Crystals of space group Pmn2_1: density and Young's modulus

Each row gives density and Young's modulus for one of 8 crystals of space group Pmn2_1. The values come from PBEsol calculations in VASP.

```
crystal	density (g/cm³)	Young's modulus (GPa)
Ga2AsCl	4.0	27.32
Ga2AsBr	4.4	25.12
ZnBeO2	4.9	201.71
FeTeSe	8.0	214.46
ZnAlPd4	10.2	153.09
Cd2TeS	5.5	42.35
AlCuTe2	5.3	60.94
TaSbO4	7.4	121.47
```

ZnAlPd4 and Ga2AsCl mark the two ends of the density range. The value is 10.2 g/cm³ for ZnAlPd4 and 4.0 g/cm³ for Ga2AsCl. In most cases, the crystal with the higher Young's modulus also has the higher density. The tendency does not hold for ZnBeO2 and Cd2TeS. Here ZnBeO2 has the higher Young's modulus, 201.71 GPa against 42.35 GPa, but a lower density, 4.9 g/cm³ against 5.5 g/cm³.